### Computed volume per atom and density for a set of crystals that contain molybdenum

Calculations with r2SCAN+D3(BJ) in the unnamed code supply the volume per atom and density of the 16 crystals that contain molybdenum gathered in the following table. The mean atomic mass is given by the chemical formula alone and was not calculated.

```
crystal,volume per atom (Å³),mean atomic mass (u),density (g/cm³)
BaMo3Te3 (P6_3/m),25.804,115.43,7.428
MoTeSe (Pmn2_1),23.989,100.84,6.980
Mo2TeSe3 (P3m1),21.618,92.74,7.123
MoTeS (P6_3mc),21.163,85.20,6.685
Hf2WMoSe3S5 (Pm),20.916,86.17,6.841
NbWMo2Se8 (Pmm2),20.790,91.70,7.324
TaMo4Se10 (P1),20.563,90.30,7.292
WMoSeS3 (Pm),18.560,75.82,6.784
TaWMo2S8 (Imm2),18.230,67.76,6.173
NbWMo2S8 (Imm2),18.218,60.43,5.508
TaMo3S8 (Imm2),18.209,60.44,5.512
ReMo3S8 (Imm2),17.833,60.88,5.669
VMo3S8 (Pm),17.756,49.61,4.639
VWMo2S8 (Imm2),17.657,56.93,5.354
MoSiSn (P3_212),16.172,80.92,8.308
Sr2MgMoO6 (I4/m),12.164,39.15,5.344
```

As a rule, the mean atomic mass tends to be higher where the volume per atom is larger. Against this tendency, NbWMo2S8 has a larger volume per atom than MoSiSn (18.218 Å³ against 16.172 Å³) but a lower mean atomic mass (60.43 u against 80.92 u). Averaged over the 4 crystals that contain tellurium, the volume per atom comes to 23.143 Å³, while the others average 18.089 Å³. These calculations leave open whether all of the crystals can be made. Some of them exist only on paper.